Calculated Fermi velocity and density of states near the Fermi level of crystals with the fcc structure

This memo reports the Fermi velocity and density of states near the Fermi level of 12 crystals with the fcc structure. All values were calculated with PBEsol using Elk 10.4.9. Structural relaxation was carried out in advance with r2SCAN, not with the method used for the values reported here.

| crystal | mean Fermi velocity (×10⁵ m/s) | DOS within 0.2 eV of the Fermi level (states/eV per atom) |
|---|---|---|
| Ag | 14.006 | 0.27 |
| Au | 13.165 | 0.29 |
| Cu | 10.782 | 0.30 |
| Ir | 7.907 | 0.92 |
| Rh | 6.080 | 1.30 |
| Mo | 5.394 | 1.26 |
| Hf | 4.558 | 1.48 |
| Pt | 4.194 | 1.86 |
| V | 3.421 | 1.73 |
| Y | 3.276 | 1.66 |
| Pd | 2.873 | 2.31 |
| Sc | 2.590 | 2.02 |

Of the crystals in the table, Pd has the highest density of states near the Fermi level, at 2.31 states/eV per atom, and Ag has the lowest, at 0.27 states/eV per atom. The density of states near the Fermi level tends to decrease as the Fermi velocity increases. Crystals whose Fermi velocity is higher mostly show a lower density of states near the Fermi level. The tendency is not followed by Pt and Y. Here Pt has the higher Fermi velocity, 4.194 ×10⁵ m/s compared with 3.276 ×10⁵ m/s, while its density of states near the Fermi level of 1.86 states/eV per atom is higher than the value of 1.66 states/eV per atom for Y.